Computed mean nearest-neighbour distance, work function and surface energy in a set of films with (11-20) faces

This table holds calculated mean nearest-neighbour distance, work function and surface energy for 8 films with (11-20) faces. The method was PBEsol, and the program VASP 6.6.1.

| crystal | crystal structure | film | mean nearest-neighbour distance (Å) | work function (eV) | surface energy (J/m²) |
|---|---|---|---|---|---|
| TaNbN2(11-20) | P-6m2 | 8.8 Å | 2.14 | 4.33 | 3.330 |
| ScB2(11-20) | P6/mmm | 7.8 Å | 1.96 | 3.73 | 3.251 |
| WN(11-20) | WC type | 7.1 Å | 2.12 | 4.60 | 2.133 |
| Ti(11-20) | hcp | 7.2 Å | 2.71 | 3.26 | 2.069 |
| AgPt(11-20) | R-3m | 9.7 Å | 2.71 | 4.74 | 1.794 |
| NiAg(11-20) | WC type | 5.4 Å | 2.44 | 4.44 | 1.449 |
| LaCuGe(11-20) | P6_3/mmc | 8.6 Å | 2.61 | 3.46 | 1.400 |
| Sn2SbBr(11-20) | P-6m2 | 6.4 Å | 2.94 | 4.66 | 0.399 |

Among these crystals the work function is largest for AgPt(11-20) (4.74 eV) and smallest for Ti(11-20) (3.26 eV). The values of the work function and of the surface energy appear unrelated in this table.